Below are change in volume per atom and density of states near the Fermi level for 8 tin-doped crystals that contain platinum, as obtained from calculations with r2SCAN in the unnamed plane-wave code.

```json
[
  {"crystal": "AgPt3", "crystal structure": "Cu3Au type", "defect": "Sn-doped, cell of 32 atoms", "change in volume (%)": 0.5, "DOS within 0.4 eV of the Fermi level (states/eV per atom)": 0.8},
  {"crystal": "InPt7", "crystal structure": "Fm-3m", "defect": "Sn-doped, cell of 32 atoms", "change in volume (%)": 0.2, "DOS within 0.4 eV of the Fermi level (states/eV per atom)": 1.0},
  {"crystal": "AlPt2", "crystal structure": "Pnma", "defect": "Sn-doped, cell of 24 atoms", "change in volume (%)": 2.3, "DOS within 0.4 eV of the Fermi level (states/eV per atom)": 0.3},
  {"crystal": "MnPt3", "crystal structure": "Cu3Au type", "defect": "Sn-doped, cell of 32 atoms", "change in volume (%)": 1.1, "DOS within 0.4 eV of the Fermi level (states/eV per atom)": 0.6},
  {"crystal": "Pt2Si", "crystal structure": "I4/mmm", "defect": "Sn-doped, cell of 24 atoms", "change in volume (%)": 2.5, "DOS within 0.4 eV of the Fermi level (states/eV per atom)": 0.4},
  {"crystal": "Al2Pt", "crystal structure": "antifluorite", "defect": "Sn-doped, cell of 48 atoms", "change in volume (%)": 1.6, "DOS within 0.4 eV of the Fermi level (states/eV per atom)": 0.3},
  {"crystal": "Ba2SrPt3Sb3", "crystal structure": "R32", "defect": "Sn-doped, cell of 36 atoms", "change in volume (%)": 0.0, "DOS within 0.4 eV of the Fermi level (states/eV per atom)": 0.5},
  {"crystal": "In2Pt", "crystal structure": "antifluorite", "defect": "Sn-doped, cell of 24 atoms", "change in volume (%)": 3.2, "DOS within 0.4 eV of the Fermi level (states/eV per atom)": 0.4}
]
```

The change in volume per atom ranges from 0.0 % for Sn-doped Ba2SrPt3Sb3 to 3.2 % for Sn-doped In2Pt. The data show a tendency for density of states near the Fermi level to decrease as change in volume per atom increases: entries with a larger change in volume per atom mostly have a lower density of states near the Fermi level. The tendency does not hold for Sn-doped AgPt3 compared with Sn-doped Ba2SrPt3Sb3. With change in volume per atom values of 0.5 % and 0.0 %, their densities of states near the Fermi level are 0.8 states/eV per atom and 0.5 states/eV per atom, so the density of states near the Fermi level of Sn-doped AgPt3 is higher.